Listed below are 16 crystals that contain strontium. For each, the entropy at 298 K and elastic constant C44 were obtained by calculation with PET-OMAD-S in UPET.

```
crystal,entropy at 298 K (J/(K·mol of atoms)),C44 (GPa)
SrO (rock salt),28.2,51
SrCd (CsCl type),50.5,22
SrGa4 (Fmmm),40.5,13
SrMg2Sb2 (P-3m1),38.1,29
SrS (rock salt),34.5,24
SrGa2 (P6/mmm),42.0,25
SrCu2Se2 (I4/mmm),42.5,16
SrTe (rock salt),46.0,14
SrAgTeF (P4/nmm),41.7,23
SrSi2 (P4_332),29.9,42
SrFe2P2 (I4/mmm),24.9,56
SrCd2Si2 (I4/mmm),38.1,32
SrHCl (P4/nmm),26.1,28
SrCd2Sb2 (P-3m1),48.5,10
Sr2PI (R-3m),42.6,17
SrAs2O6 (P-31m),17.7,44
```

The entropy at 298 K ranges from 17.7 J/(K·mol of atoms) for SrAs2O6 to 50.5 J/(K·mol of atoms) for SrCd. Crystals with a higher elastic constant C44 tend to have a lower entropy at 298 K. A counterexample is provided by SrCd and SrGa4. The elastic constant C44 is 22 GPa for SrCd and 13 GPa for SrGa4, so that of SrCd is higher. The entropy at 298 K is 50.5 J/(K·mol of atoms) for SrCd and 40.5 J/(K·mol of atoms) for SrGa4, so that of SrCd is higher. Averaged over the 3 crystals that contain cadmium, the entropy at 298 K is 45.7 J/(K·mol of atoms), compared with 35.0 J/(K·mol of atoms) for the others.